Below are calculated maximum zone-centre phonon frequency without LO shift, minimum optical phonon frequency and density for 8 crystals that contain oxygen. The values come from SevenNet-0 calculations run in SevenNet.

```
crystal              max. phonon at Γ, no LO shift (cm⁻¹)  min. optical phonon at Γ (cm⁻¹)  density (g/cm³)
SbAsO4 (Pnna)                                       790.1                              −69             5.49
Mg3CdCu4O8 (Amm2)                                   556.9                               60             5.05
HfGeO4 (P-4m2)                                      702.9                             −128             8.04
Y2PtSnO6 (R-3)                                      548.3                              −58             6.91
Bi4INO4 (C2/m)                                      476.0                             −208             8.80
Sc2Al3InCu3O12 (Cm)                                 654.5                               54             4.71
Lu2VCrO6 (P4/mmm)                                   866.2                             −248             7.99
HfSnPb2O6 (P4/mmm)                                  724.2                             −109             9.46
```

A higher minimum optical phonon frequency mostly goes with a lower density. HfSnPb2O6 has a higher minimum optical phonon frequency than Lu2VCrO6, −109 cm⁻¹ against −248 cm⁻¹, but a higher density, 9.46 g/cm³ against 7.99 g/cm³. This runs against the trend. In the table, Sc2Al3InCu3O12 has the lowest density, 4.71 g/cm³, and HfSnPb2O6 the highest, 9.46 g/cm³. In the phonon table, a negative frequency stands for an imaginary one, which means that the structure is not stable in this form.